## Survey of lattice parameters a across crystals of space group P-43m that contain antimony

Listed below are the lattice parameters a of 15 crystals of space group P-43m that contain antimony, as obtained from calculations at the MACE-MPA-0 level with MACE 0.3.16. Unlike the other columns, the mean atomic mass is not a result of the calculations but is obtained from the formula of each crystal.

| crystal | a (Å) | mean atomic mass (u) |
|---|---|---|
| Li8Ag4Bi3Sb | 6.77 | 77.2 |
| In4BiSb3 | 6.66 | 129.2 |
| AlIn3Sb4 | 6.50 | 107.3 |
| ErY3Ni4Sb4 | 6.37 | 96.3 |
| Y3ScNi4Sb4 | 6.31 | 86.1 |
| In4SbAs3 | 6.31 | 100.7 |
| Hg3Sb2P4 | 6.21 | 107.7 |
| In4Sb3N | 6.20 | 104.8 |
| Ga4Sb3As | 6.09 | 89.9 |
| Ga4Sb3P | 6.02 | 84.4 |
| Al4Sb3P | 6.01 | 63.0 |
| Al3BSb4 | 6.00 | 72.3 |
| Al4Sb3N | 5.72 | 60.9 |
| Ga4SbP3 | 5.68 | 61.7 |
| B4Sb3P | 5.11 | 54.9 |

The data suggest a general tendency: where the mean atomic mass is higher, the lattice parameter a is usually larger too. An exception is Hg3Sb2P4. Its mean atomic mass (107.7 u) is higher than that of Li8Ag4Bi3Sb (77.2 u), yet its lattice parameter a, 6.21 Å, is smaller than the 6.77 Å of Li8Ag4Bi3Sb. In the sequence B4Sb3P 5.11 Å, Al4Sb3P 6.01 Å, Ga4Sb3P 6.02 Å, only one element changes, descending one group of the periodic table, and each step raises the lattice parameter a.